Below are the effective electron mass and band gap for 10 crystals of three elements. All values were calculated with PBE+D3 using SIESTA 5.4.2. Before these calculations, the structures had been relaxed with another method, PBEsol.

| crystal | electron mass (mₑ) | band gap (eV) |
|---|---|---|
| MgHg4S5 (I-4m2) | 0.05 | 0.3 |
| MgCd3Te4 (P-43m) | 0.10 | 1.3 |
| ZnIn2Se4 (Aem2) | 0.11 | 1.0 |
| CdSnO3 (R32) | 0.15 | 0.5 |
| AlGa3O6 (R3) | 0.27 | 3.3 |
| AlGa3O6 (Cm) | 0.27 | 2.6 |
| AlGaO3 (R3) | 0.33 | 3.9 |
| Cd2HgF6 (Immm) | 0.36 | 2.2 |
| CsSrCl3 (Cmcm) | 0.43 | 5.6 |
| K2Si2O5 (I4_1/a) | 0.51 | 4.6 |

Of all the crystals listed, CsSrCl3 has the largest band gap (5.6 eV) and MgHg4S5 the smallest (0.3 eV). On the whole, the effective electron mass is larger where the band gap is larger.

MgCd3Te4 goes against this tendency. Its band gap is larger than that of CdSnO3 (1.3 eV against 0.5 eV), yet its effective electron mass, 0.10 mₑ, is smaller than the 0.15 mₑ of CdSnO3. Likewise, AlGa3O6 (R3) does not fit the pattern when set beside Cd2HgF6. Its band gap is larger (3.3 eV against 2.2 eV), yet the effective electron mass of AlGa3O6 (R3) is smaller than that of Cd2HgF6, 0.27 mₑ against 0.36 mₑ. Averaged over the 3 crystals that contain cadmium, the band gap is 1.3 eV, compared with 3.0 eV for the rest.